Density, longitudinal speed of sound and Poisson's ratio of crystals that contain palladium: calculated values

This table contains 9 crystals that contain palladium. Their density, longitudinal speed of sound and Poisson's ratio were computed in UPET 0.3.1 with PET-OMAD-S. It should be kept in mind that the mean atomic mass is given by the formula alone.

```
crystal	structure	density (g/cm³)	mean atomic mass (u)	longitudinal speed of sound (km/s)	Poisson's ratio
ZrPdSi	Pnma	7.777	75.24	5.9	0.266
Sc2NiPdSb2	P-4m2	7.047	83.09	5.0	0.280
Pd3PtAs8	R-3	8.592	92.81	4.9	0.288
Be2Pd3	I4/mmm	9.597	67.46	5.4	0.310
BaPd5	P6/mmm	9.866	111.57	4.2	0.322
BaZnPdAs2	C2/m	7.069	91.79	3.5	0.325
Mg4AgPd3Sb4	P-43m	6.671	84.28	4.1	0.342
Pd2SnBi	P-6m2	10.753	135.13	3.6	0.388
PdTe	zinc blende	7.299	117.01	3.5	0.469
```

Where the longitudinal speed of sound is higher, the Poisson's ratio is mostly lower. One exception is given by Pd2SnBi, whose longitudinal speed of sound (3.6 km/s) is higher than that of BaZnPdAs2 (3.5 km/s) while its Poisson's ratio (0.388) is higher than that of BaZnPdAs2 (0.325). For PdTe a Poisson's ratio of 0.469 was obtained, the highest in the set, and for ZrPdSi one of 0.266, the lowest.

It is not shown by calculations of this kind whether all of these crystals can be made, and some of them exist only on paper.